Listed here are 15 crystals that contain zirconium together with their effective electron mass and band gap. The values come from rev-vdW-DF2 calculations run in CP2K 2026.2.

| crystal | electron mass (mₑ) | band gap (eV) |
|---|---|---|
| ZrSiO4 (Pmc2_1) | 1.472 | 4.38 |
| ZrHfO4 (C2/m) | 1.083 | 4.08 |
| ZrO2 (I4_1/amd) | 0.616 | 3.82 |
| SrZrO3 (Pnma) | 0.676 | 3.69 |
| SrZrO3 (Imma) | 0.609 | 3.53 |
| Zr3SnO8 (Amm2) | 0.633 | 2.75 |
| LaZrNO2 (I2_12_12_1) | 0.596 | 2.17 |
| ZrTi3O8 (P-4m2) | 0.647 | 1.98 |
| ZrHf2S6 (P-3m1) | 0.602 | 0.80 |
| ZrIN (R-3m) | 0.886 | 0.68 |
| ZrPtS4 (P2/m) | 0.416 | 0.59 |
| Zr2PtSnS8 (C2/m) | 0.410 | 0.39 |
| Zr3Hf2Se3S7 (P3m1) | 0.599 | 0.39 |
| ZrPtSe2S2 (P2/m) | 0.436 | 0.38 |
| Zr4Hf3SnS16 (C2/m) | 0.518 | 0.31 |

- The effective electron mass is largest for ZrSiO4 and smallest for Zr2PtSnS8, with values of 1.472 mₑ and 0.410 mₑ.
- Crystals with a larger band gap tend to have a larger effective electron mass as well.
- The trend does not hold for SrZrO3 (Imma) and ZrIN. Although SrZrO3 (Imma) has a larger band gap (3.53 eV versus 0.68 eV), its effective electron mass is smaller, at 0.609 mₑ compared with 0.886 mₑ.
- On average, the effective electron mass is 0.421 mₑ for the 3 crystals that contain platinum, and 0.745 mₑ for the rest.